# Calculated minimum direct gaps of crystals that contain sulfur

For 8 crystals that contain sulfur, the minimum direct gaps were calculated with LDA using ABINIT and are given below. The crystal structures had previously been relaxed with PBE+D3(BJ). Unlike the other columns, the mean atomic mass is derived directly from the formula rather than calculated.

```json
[
  {"crystal": "WS2", "structure": "R3m", "mean atomic mass (u)": 82.7, "minimum direct gap (eV)": 1.905},
  {"crystal": "SnSeS", "structure": "P3m1", "mean atomic mass (u)": 76.6, "minimum direct gap (eV)": 0.978},
  {"crystal": "ZrHf3S8", "structure": "C2/m", "mean atomic mass (u)": 73.6, "minimum direct gap (eV)": 0.729},
  {"crystal": "Mo4Se5S3", "structure": "P3m1", "mean atomic mass (u)": 72.9, "minimum direct gap (eV)": 1.003},
  {"crystal": "Sb2S3", "structure": "P-3m1", "mean atomic mass (u)": 67.9, "minimum direct gap (eV)": 0.273},
  {"crystal": "SnS2", "structure": "P6_3mc", "mean atomic mass (u)": 60.9, "minimum direct gap (eV)": 1.228},
  {"crystal": "SnS2", "structure": "I-42d", "mean atomic mass (u)": 60.9, "minimum direct gap (eV)": 1.410},
  {"crystal": "GeS2", "structure": "P4_2/nmc", "mean atomic mass (u)": 45.6, "minimum direct gap (eV)": 1.032}
]
```

No clear relation between the minimum direct gap and the mean atomic mass is apparent in this table. Among the crystals listed, WS2 has the largest minimum direct gap, at 1.905 eV, and Sb2S3 the smallest, at 0.273 eV.